# Surface energy and mean nearest-neighbour distance of films with (10-10) faces that contain nitrogen

We collect here the surface energy and mean nearest-neighbour distance of 17 films with (10-10) faces that contain nitrogen. PET-OMAD-S calculations in UPET provide every value.

| crystal | crystal structure | film | surface energy (J/m²) | mean nearest-neighbour distance (Å) |
|---|---|---|---|---|
| ScInN2(10-10) | R-3m | 3.8 Å | 1.72 | 2.1281 |
| Nb2N(10-10) | P-31m | 9.1 Å | 2.60 | 2.0890 |
| Hf2TiN3(10-10) | P-3m1 | 10.8 Å | 2.87 | 2.0987 |
| ZrN(10-10) | NiAs type | 8.3 Å | 1.72 | 2.2378 |
| AlN(10-10) | wurtzite | 8.1 Å | 2.23 | 1.8259 |
| Nb2SiN3(10-10) | P-3m1 | 5.0 Å | 1.94 | 1.9127 |
| V2N3(10-10) | P-3m1 | 9.6 Å | 2.35 | 1.6963 |
| Ti2CN(10-10) | R-3m | 3.5 Å | 3.02 | 1.9897 |
| TaNbN2(10-10) | P-3m1 | 5.0 Å | 1.98 | 2.1029 |
| Ta2NbN3(10-10) | P-62m | 17.7 Å | 3.14 | 2.1700 |
| AlGa2N3(10-10) | P-3m1 | 7.7 Å | 3.09 | 1.9326 |
| ZrTa2N3(10-10) | P-62m | 18.3 Å | 2.95 | 2.0980 |
| Zr2AlN(10-10) | P6_3/mmc | 8.4 Å | 2.08 | 2.3415 |
| Zr2NbC2N(10-10) | P-3m1 | 11.2 Å | 3.53 | 2.1696 |
| BN(10-10) | wurtzite | 6.6 Å | 0.29 | 1.4166 |
| WMoN2(10-10) | P-3m1 | 7.3 Å | 2.14 | 2.1071 |
| Nb2CN(10-10) | R-3m | 5.4 Å | 3.00 | 2.0300 |

We find no clear connection between the surface energy and the mean nearest-neighbour distance among these crystals. The surface energy ranges from 0.29 J/m² for BN(10-10) to 3.53 J/m² for Zr2NbC2N(10-10). The 3 crystals that contain carbon have a mean surface energy of 3.18 J/m², the others one of 2.22 J/m².